Calculated effective electron mass and elastic constant C33 of crystals that contain oxygen

For 14 crystals that contain oxygen, the effective electron mass and elastic constant C33 were calculated with PBEsol. The program used was the unnamed code. The table below shows the results. These calculations say nothing about whether every crystal listed can actually be made. Some are known only from calculations.

```json
[
  {"crystal": "AlGaCu2O4", "structure": "P-3m1", "electron mass (mₑ)": 0.55, "C33 (GPa)": 538.75},
  {"crystal": "BaCaSn2O6", "structure": "P4/mmm", "electron mass (mₑ)": 0.19, "C33 (GPa)": 302.52},
  {"crystal": "YCuO2", "structure": "R-3m", "electron mass (mₑ)": 0.64, "C33 (GPa)": 287.50},
  {"crystal": "Li2NbSbO6", "structure": "R-3", "electron mass (mₑ)": 0.73, "C33 (GPa)": 265.85},
  {"crystal": "La2CdSiO6", "structure": "R-3", "electron mass (mₑ)": 0.67, "C33 (GPa)": 263.20},
  {"crystal": "Ca2MgO3", "structure": "P-3m1", "electron mass (mₑ)": 0.66, "C33 (GPa)": 252.13},
  {"crystal": "AlInO3", "structure": "R3", "electron mass (mₑ)": 0.28, "C33 (GPa)": 246.17},
  {"crystal": "Sr2MnPbO6", "structure": "P-3m1", "electron mass (mₑ)": 0.52, "C33 (GPa)": 211.95},
  {"crystal": "Ca2LaRuO6", "structure": "R-3", "electron mass (mₑ)": 0.85, "C33 (GPa)": 180.37},
  {"crystal": "Li7NbO6", "structure": "R3", "electron mass (mₑ)": 2.49, "C33 (GPa)": 178.14},
  {"crystal": "Mg2Pd3O8", "structure": "P6_3mc", "electron mass (mₑ)": 1.35, "C33 (GPa)": 138.40},
  {"crystal": "SrGa2Ge2O8", "structure": "P-3", "electron mass (mₑ)": 0.39, "C33 (GPa)": 121.99},
  {"crystal": "KBiO2", "structure": "R-3m", "electron mass (mₑ)": 0.34, "C33 (GPa)": 110.65},
  {"crystal": "Mg2GeO4", "structure": "I-42d", "electron mass (mₑ)": 0.35, "C33 (GPa)": 103.82}
]
```

Of all crystals in the table, Li7NbO6 has the largest effective electron mass and BaCaSn2O6 the smallest. Knowing the elastic constant C33 of a crystal in this table does not tell us much about its effective electron mass. Although Ca2LaRuO6 and Li7NbO6 are almost equal in elastic constant C33 (180.37 GPa, 178.14 GPa), they differ clearly in effective electron mass (0.85 mₑ, 2.49 mₑ).